## Table of minimum direct gaps for crystals of three elements

The table below lists the minimum direct gaps of 9 crystals of three elements, calculated with HSEsol in VASP 6.6.1. The crystal structures had been relaxed with PBEsol beforehand. The column for mean atomic mass requires no calculation, since it is determined by the chemical formula.

| crystal | structure | mean atomic mass (u) | minimum direct gap (eV) |
|---|---|---|---|
| TiSnC2 | P-4m2 | 48 | 2.5 |
| BaTiO3 | Amm2 | 47 | 3.9 |
| Ca3BiP | Pm-3m | 72 | 0.6 |
| Na2PtC2 | P-3m1 | 53 | 0.9 |
| Mg3AsP | Pmm2 | 36 | 1.9 |
| CuAgO | P4_322 | 62 | 1.6 |
| SrSnO2 | P4mm | 60 | 2.0 |
| AlBAs2 | P3m1 | 47 | 1.1 |
| RbYTe2 | P6_3/mmc | 107 | 2.9 |

The crystals BaTiO3 and Ca3BiP mark the two ends of the range in minimum direct gap, with 3.9 eV and 0.6 eV, respectively. For the crystals considered here, the minimum direct gap and the mean atomic mass vary largely independently of each other.